### Crystals that contain oxygen: formation energy and band gap

The following table gives the formation energy and band gap of 12 crystals that contain oxygen. The values are results of PBE+D3 calculations carried out in CP2K 2026.2.

```
crystal,structure,formation energy (eV/atom),band gap (eV)
RbInCu2O4,Amm2,-0.7208,0.0
KInCu2O4,Amm2,-0.8243,0.0
NaInCu2O4,Amm2,-0.9225,0.0
BaCd3O4,Pm-3m,-1.2682,0.0
In2Pb2O5,Ima2,-1.2743,1.2
ZnO,P4_2/mnm,-1.4235,0.8
GeO2,P4_2/nmc,-1.4243,2.1
SnO2,Pa-3,-1.4455,0.3
BaSiSO2,P4/mmm,-1.6879,0.0
SnSiO4,C2,-1.9093,2.5
AlIn3O6,R3,-1.9107,1.5
AlGaO3,R3c,-2.4526,3.7
```

The formation energy hardly separates GeO2 (−1.4243 eV/atom) from SnO2 (−1.4455 eV/atom), yet the band gap does, at 2.1 eV and 0.3 eV. The formation energy and the band gap broadly run against each other: crystals whose formation energy is higher mostly have a smaller band gap.

The tendency fails for In2Pb2O5 relative to BaSiSO2: the formation energy is higher for In2Pb2O5 (−1.2743 eV/atom, as against −1.6879 eV/atom), whereas the band gap is larger (1.2 eV, as against 0.0 eV). For the 3 crystals that contain copper, the mean band gap comes to 0.0 eV. The remaining crystals average 1.3 eV.